# Table of films that contain phosphorus with mean nearest-neighbour distance and surface energy

What follows is a table of 20 films that contain phosphorus. The mean nearest-neighbour distance and surface energy in it were calculated at the PET-OMat-S level with UPET.

| crystal | crystal structure | film | mean nearest-neighbour distance (Å) | surface energy (J/m²) |
|---|---|---|---|---|
| B3AsP2(11-20) | P3m1 | 8.1 Å | 1.9498 | 1.672 |
| CaCuP(11-20) | P6_3/mmc | 8.0 Å | 2.4633 | 1.098 |
| Ga5As2P3(100) | C2 | 8.7 Å | 2.4414 | 0.962 |
| NaMnP(100) | P4/nmm | 3.8 Å | 2.4846 | 0.866 |
| Al2AsP(11-20) | R3m | 13.8 Å | 2.3883 | 0.765 |
| BeGeAsP(11-20) | R3m | 7.5 Å | 2.2281 | 0.748 |
| Al6As5P(010) | Cm | 18.1 Å | 2.4317 | 0.708 |
| Ga4InP5(11-20) | R3m | 5.9 Å | 2.3791 | 0.708 |
| Al2Ga3P5(010) | Cm | 3.8 Å | 2.3085 | 0.639 |
| Sr4In2PN(010) | Amm2 | 5.9 Å | 2.7937 | 0.598 |
| Al2InP3(11-20) | P3m1 | 4.0 Å | 2.3473 | 0.594 |
| GaP(110) | zinc blende | 3.9 Å | 2.3131 | 0.582 |
| AlTlAsP(010) | Pm | 6.2 Å | 2.4557 | 0.472 |
| Al3Ga2Sb4P(11-20) | R3m | 8.5 Å | 2.5804 | 0.468 |
| Ga2In3As3P2(11-20) | R3m | 8.2 Å | 2.4985 | 0.464 |
| Al3Ga3Sb3As2P(10-10) | P31m | 12.5 Å | 2.4924 | 0.427 |
| AlGa2B2P5(11-20) | R3m | 3.6 Å | 2.0821 | 0.416 |
| In5As2P2N(11-20) | R3m | 4.2 Å | 2.4178 | 0.325 |
| InBP2(11-20) | R3m | 7.4 Å | 2.0995 | 0.137 |
| Cs4PBr(11-20) | R-3m | 6.2 Å | 3.4230 | 0.072 |

There is no clear trend linking surface energy and mean nearest-neighbour distance among the entries here. If you sort by surface energy, B3AsP2(11-20) comes out on top with 1.672 J/m² and Cs4PBr(11-20) at the bottom with 0.072 J/m².